**Table of mean nearest-neighbour distance and density for crystals of space group R3m that contain arsenic**

Calculated mean nearest-neighbour distance and density for 8 crystals of space group R3m that contain arsenic. Method: rSCAN. Code: VASP 6.6.1. Mean atomic mass is not a calculated result. It follows from the formula.

```
crystal      mean atomic mass (u)  mean nearest-neighbour distance (Å)  density (g/cm³)
BiAs                          142                               2.8220             8.21
Ga2SbAs                        84                               2.5126             5.40
AlGaSbAs                       73                               2.5191             4.66
AlBSbAs                        59                               2.3298             4.58
B2AsP                          32                               1.9892             4.19
Al3Ga2As3P2                    51                               2.3997             3.86
Al3B2As3P2                     39                               2.1948             3.55
Al2AsP                         40                               2.3909             3.07
```

Crystals with a higher mean atomic mass mostly have a higher density too. Not without exceptions. Compare Al2AsP and B2AsP. Al2AsP has the higher mean atomic mass, 40 u against 32 u. But its density is lower, 3.07 g/cm³ against 4.19 g/cm³. Al2AsP is the less dense one. Its atoms are heavier than those of B2AsP. But its volume per atom is 21.6 Å³, against 12.6 Å³. Since density is mass over volume per atom, the extra room decides it. 4 crystals contain phosphorus. Their mean density is 3.67 g/cm³. The others average 5.71 g/cm³. Density runs from 3.07 g/cm³ for Al2AsP up to 8.21 g/cm³ for BiAs.